The table contains 13 films that contain cadmium together with their band gap and ionisation energy, which were calculated with HSEsol in VASP. The atomic positions and cell shapes came from an earlier relaxation with r2SCAN.

```
crystal            crystal structure    film  band gap (eV)  ionisation energy (eV)
CdO(11-20)                  wurtzite   3.6 Å           2.38                     6.6
InCdSbS(11-20)                   R3m   8.8 Å           1.76                     5.5
Cd2Hg3Te3Se2(010)                 Cm   9.2 Å           1.53                     5.8
MgZn2CdO4(010)                  Amm2   8.0 Å           0.65                     5.6
Cd2HgTeS2(11-20)                P3m1   8.6 Å           1.93                     6.1
Cd5TeSe2S2(100)                I-4m2   8.6 Å           1.93                     6.0
MgZn3CdSe5(100)                 Imm2   8.2 Å           2.70                     6.4
MgCdS2(11-20)                    R3m   4.1 Å           3.81                     7.1
HgCdTe2(11-20)                  P3m1   6.9 Å           2.05                     5.8
Cd2Pb3Se5(010)                  C2/m   9.0 Å           1.64                     5.2
CdSiBi2(110)                   I-42d  11.5 Å           0.50                     4.6
Cd5Te4S(11-20)                   R3m   9.0 Å           2.11                     6.0
MgCdSe2(11-20)                  R-3m   7.9 Å           1.36                     5.7
```

The ionisation energy ranged from 4.6 eV for CdSiBi2(110) to 7.1 eV for MgCdS2(11-20). When the crystals were compared, those with a larger band gap mostly also had a higher ionisation energy.

The trend was broken by InCdSbS(11-20) and Cd2Hg3Te3Se2(010): although the band gap of InCdSbS(11-20) (1.76 eV) was larger than that of Cd2Hg3Te3Se2(010) (1.53 eV), its ionisation energy (5.5 eV) was lower than that of Cd2Hg3Te3Se2(010) (5.8 eV). Cd2Pb3Se5(010) and MgZn2CdO4(010) likewise went against the tendency. In our results Cd2Pb3Se5(010) showed the larger band gap (1.64 eV versus 0.65 eV) together with a lower ionisation energy (5.2 eV versus 5.6 eV).